## Transverse speed of sound and entropy at 298 K across crystals that contain antimony

Here are 8 crystals that contain antimony, each with its transverse speed of sound and entropy at 298 K as calculated with PET-OMAD-S in UPET 0.3.1.

\begin{tabular}{lrrr}
\hline
crystal & structure & transverse speed of sound (km/s) & entropy at 298 K (J/(K·mol of atoms)) \\
\hline
BaMg2SbAs & C2/m & 2.5 & 37 \\
TaNbRu2Sb2 & P-4m2 & 2.4 & 33 \\
LiMgSb & half-Heusler & 2.6 & 32 \\
Mg4Cu4SnSb3 & P-43m & 2.6 & 34 \\
MgAuSb & half-Heusler & 1.6 & 40 \\
Cu2Sb & P4/nmm & 2.0 & 40 \\
Ba2Mg4Sb3As & Cm & 2.4 & 39 \\
Mg2AgAuSb2 & P-4m2 & 1.6 & 41 \\
\hline
\end{tabular}

The entropy at 298 K mostly goes down as the transverse speed of sound goes up. BaMg2SbAs and TaNbRu2Sb2 go against this. BaMg2SbAs has the higher transverse speed of sound (2.5 km/s against 2.4 km/s), yet its entropy at 298 K is higher (37 J/(K·mol of atoms) against 33 J/(K·mol of atoms)).